**Calculated elastic constant C33, elastic constant C11, density and mean nearest-neighbour distance of crystals that contain carbon**

The following table covers 10 crystals that contain carbon. The elastic constant C33, elastic constant C11, density and mean nearest-neighbour distance given there were calculated in SevenNet with SevenNet-l3i5+D3(BJ).

| crystal | structure | C33 (GPa) | C11 (GPa) | density (g/cm³) | mean nearest-neighbour distance (Å) |
|---|---|---|---|---|---|
| Si4GeC5 | R3m | 462 | 401 | 3.826 | 1.89 |
| Si4SnC5 | R3m | 433 | 389 | 4.248 | 1.90 |
| HfSi5C6 | P3m1 | 429 | 346 | 4.856 | 1.90 |
| ZrSi4C5 | R3m | 390 | 334 | 3.839 | 1.91 |
| HfSiC2 | P6_3mc | 269 | 275 | 7.216 | 1.97 |
| TiSiC2 | P6_3mc | 263 | 271 | 3.551 | 1.93 |
| Al2CS | R3m | 183 | 238 | 2.673 | 2.03 |
| Na2Sr2CS | P-6 | 69 | 82 | 3.483 | 2.77 |
| CSO | R3m | 26 | 7 | 1.581 | 1.30 |
| CO2 | P4_2/mnm | 24 | 6 | 1.699 | 1.17 |

The highest elastic constant C33 belongs to Si4GeC5 (462 GPa), and the lowest elastic constant C33 to CO2 (24 GPa). The elastic constant C11 and the elastic constant C33 put the crystals in precisely the same order. The mean elastic constant C33 is 374 GPa for the 6 crystals that contain silicon, against 76 GPa for the rest.